**Crystals of four elements: minimum direct gap and effective hole mass**

The table lists the minimum direct gap and effective hole mass of 16 crystals of four elements, calculated with mTASK in VASP 6.6.1. The crystal structures were relaxed beforehand with r2SCAN.

| crystal | structure | minimum direct gap (eV) | hole mass (mₑ) |
|---|---|---|---|
| Li2TaBiO6 | R3 | 2.63 | 2.7 |
| ZrSi2GeO8 | Pm | 2.88 | 1.7 |
| Si2GeSnO8 | Pm | 4.18 | 1.4 |
| Ba2CdSe2F2 | P-4m2 | 3.54 | 1.1 |
| Ca2HgC3N6 | C2/m | 2.43 | 0.9 |
| Mg2HgC3N6 | C2/m | 2.46 | 0.9 |
| LiHfAlPd | F-43m | 1.81 | 0.6 |
| YScIn2N4 | Cm | 2.20 | 0.5 |
| Sc2AlIn2N5 | R3m | 3.32 | 0.5 |
| Al3B2As2P3 | R3m | 1.38 | 0.4 |
| Al2BAsP2 | I-4m2 | 1.67 | 0.3 |
| Al2GaAsP2 | I-4m2 | 2.78 | 0.3 |
| CaMg2AsN | P4/mmm | 1.44 | 0.3 |
| AlGa2As2P | P3m1 | 2.17 | 0.2 |
| CaMg2BiN | P4/mmm | 0.87 | 0.2 |
| AlGa2Sb2P | P3m1 | 1.57 | 0.2 |

As a rule, a larger effective hole mass goes with a larger minimum direct gap, though not in every case. The tendency does not hold for LiHfAlPd and Al2GaAsP2. The effective hole mass of LiHfAlPd, 0.6 mₑ, is larger than that of Al2GaAsP2, 0.3 mₑ, but its minimum direct gap, 1.81 eV, is smaller than the 2.78 eV of Al2GaAsP2. Averaged over the 3 crystals that contain oxygen, the effective hole mass is 1.9 mₑ, compared with 0.5 mₑ for the rest.